### Table of distance to the site's neighbours and change in volume per atom for point defects in crystals that contain germanium

This table contains distance to the site's neighbours and change in volume per atom of 11 point defects in crystals that contain germanium, computed at the r2SCAN level with VASP.

| crystal | crystal structure | defect | mean distance to neighbours (Å) | change in volume (%) |
|---|---|---|---|---|
| Si2Ge | P3m1 | 12.5% P | 2.313 | -1.299 |
| SiGe | P-6m2 | 4.17% P | 2.370 | -0.534 |
| Si3Ge6SnPb2 | P31m | Sb-doped, cell of 36 atoms | 2.634 | 0.075 |
| Ti4Si3Ge | Fmmm | 8.33% Al | 2.775 | 0.113 |
| Si3Ge4Sn | Pmm2 | 6.25% As | 2.547 | 0.146 |
| Si3Ge5 | P3m1 | 20% Al | 2.495 | 0.879 |
| Hf4Co7Ge6 | Im-3m | 14.3% Ni | 2.505 | 0.883 |
| Ge4Sn | Imm2 | 6.25% As | 2.528 | 1.444 |
| GeO2 | Pbcn | 12.5% Ag | 2.039 | 3.438 |
| ZnGeN2 | R-3m | In-doped, cell of 28 atoms | 2.256 | 3.462 |
| SiGe4Sn | P3m1 | Bi-doped, cell of 24 atoms | 2.780 | 3.734 |

Bi-doped SiGe4Sn shows the largest change in volume per atom of the table and Si2Ge with 12.5% P the smallest. Across the table, the distance to the site's neighbours shows no clear dependence on the change in volume per atom.